# Point defects in crystals that contain cobalt: maximum atomic spin moment and density of states near the Fermi level

The table below lists the maximum atomic spin moment and density of states near the Fermi level of 18 point defects in crystals that contain cobalt, all calculated with r2SCAN in the unnamed plane-wave code. Before these calculations, the structures were relaxed with a different method, PBEsol.

| crystal | crystal structure | defect | max. spin moment of an atom (μB) | DOS within 0.4 eV of the Fermi level (states/eV per atom) |
|---|---|---|---|---|
| Mn2CoIrGe2 | P-6m2 | Cu-doped, cell of 36 atoms | 3.51 | 0.49 |
| FeCo | CsCl type | B interstitial, cell of 33 atoms | 3.02 | 0.41 |
| Fe2Co3Cu3 | P4mm | 8.33% Zn | 2.93 | 0.67 |
| FeCoNi | I4mm | Co vacancy, cell of 26 atoms | 2.91 | 0.73 |
| Mn2Co2N | Cmmm | O-doped, cell of 25 atoms | 2.68 | 0.60 |
| Mg2Co3Ni3C2 | P-4m2 | Co-on-Mg antisite (next to 4 Co and 8 Ni), cell of 40 atoms | 2.21 | 0.54 |
| Ba3SrCo4O12 | Pm | 25% Fe | 2.13 | 0.26 |
| CoNi4Ru3 | P2/m | Pt-doped, cell of 32 atoms | 2.12 | 1.14 |
| Co2NiPt | Pmmm | C interstitial, cell of 33 atoms | 2.09 | 0.81 |
| CoAg | R-3m | Co-on-Ag antisite, cell of 32 atoms | 2.04 | 0.64 |
| Co4Cu3 | P3m1 | 12.5% Ni | 1.92 | 0.57 |
| Co | hcp | Pt-doped, cell of 36 atoms | 1.86 | 0.80 |
| TiNbCo4 | F-43m | Co-on-Nb antisite, cell of 24 atoms | 1.78 | 1.08 |
| Co3S4 | Fd-3m | S vacancy, cell of 27 atoms | 1.66 | 0.53 |
| Co3NiB2 | Cmmm | 16.7% Pt | 1.52 | 0.67 |
| Ti5In2CoN2 | I4/mmm | 5% Zr | 1.36 | 0.71 |
| CoPdSi | P-62m | Ge-doped, cell of 27 atoms | 1.15 | 0.51 |
| ThCo2Si2 | I4/mmm | Ga-doped, cell of 25 atoms | 0.67 | 0.64 |

Between the maximum atomic spin moment and the density of states near the Fermi level there is no clear relation in this table.